Films that contain sulfur compared by minimum direct gap, electron affinity and ionisation energy

This table gives the minimum direct gap, electron affinity and ionisation energy of 8 films that contain sulfur. The figures were calculated, using HSE06@PBE within GPAW. The crystal structures had been relaxed beforehand with a different method, r2SCAN.

| crystal | crystal structure | film | minimum direct gap (eV) | electron affinity (eV) | ionisation energy (eV) |
|---|---|---|---|---|---|
| Pb7SeS6(100) | C2/m | 8.6 Å | 1.18 | 3.81 | 4.98 |
| BaTeS2(100) | P-42_1m | 3.6 Å | 1.78 | 3.08 | 4.86 |
| CdPbSeS(11-20) | P3m1 | 8.1 Å | 2.12 | 3.76 | 5.87 |
| BaSnS2(010) | P2_1/c | 12.1 Å | 2.67 | 1.68 | 4.29 |
| TlBS3(010) | P2_1/c | 11.8 Å | 3.05 | 2.49 | 5.34 |
| NaLuSeS(100) | I4_1md | 11.2 Å | 3.29 | 2.46 | 5.75 |
| ZnS(110) | zinc blende | 7.7 Å | 3.64 | 3.26 | 6.90 |
| CsCSN(100) | Pnma | 8.2 Å | 5.10 | 1.13 | 6.17 |

There is a tendency, rather than a strict rule, for a larger minimum direct gap to accompany a higher ionisation energy. One case running against this is BaSnS2(010), whose minimum direct gap (2.67 eV) exceeds that of Pb7SeS6(100) (1.18 eV) while its ionisation energy (4.29 eV) is lower than that of Pb7SeS6(100) (4.98 eV).

TlBS3(010) also departs from the pattern when set against CdPbSeS(11-20): its minimum direct gap is larger (3.05 eV against 2.12 eV), yet its ionisation energy is lower (5.34 eV against 5.87 eV). If we separate out the 3 crystals that contain selenium, their mean minimum direct gap comes to 2.20 eV, compared with 3.25 eV for the rest.